## Values of distance to the site's neighbours and change in volume per atom in point defects in crystals that contain aluminium

The distance to the site's neighbours and change in volume per atom of 13 point defects in crystals that contain aluminium are given in the table. All of them were obtained from calculations with GFN1-xTB in tblite 0.8.0.

```
crystal,crystal structure,defect,mean distance to neighbours (Å),change in volume (%)
AlGaAsP,Fmm2,25% Ni,2.2827,-2.9
AlGa2In2P5,Cm,"Sn-doped, cell of 30 atoms",2.5792,-0.7
Al5In3P8,Cm,"Ge-doped, cell of 32 atoms",2.4592,-0.1
GaAlAs2,Cm,"Si-doped, cell of 36 atoms",2.3722,0.1
AlGa2BAs4,P3m1,"Cd-doped, cell of 72 atoms",2.5544,0.6
Al3BAs4,R3m,"Ga-doped, cell of 32 atoms",2.4273,0.7
Al3Ga2AsP4,R3m,"Zn-doped, cell of 30 atoms",2.5450,0.7
AlGaInP3,Imm2,"Sb-doped, cell of 30 atoms",2.6834,0.9
AlP,wurtzite,5.56% S,2.4480,1.3
Al2GaAs3,I-4m2,16.7% S,2.4786,2.4
Al2GaInP4,R3m,"Pb-doped, cell of 32 atoms",2.6569,2.6
Al3AsP2,Cm,25% S,2.3944,2.6
Al3BAs2P2,P3m1,"Zn-doped, cell of 32 atoms",2.4038,3.2
```

In this table the distance to the site's neighbours and the change in volume per atom show no clear relation to each other.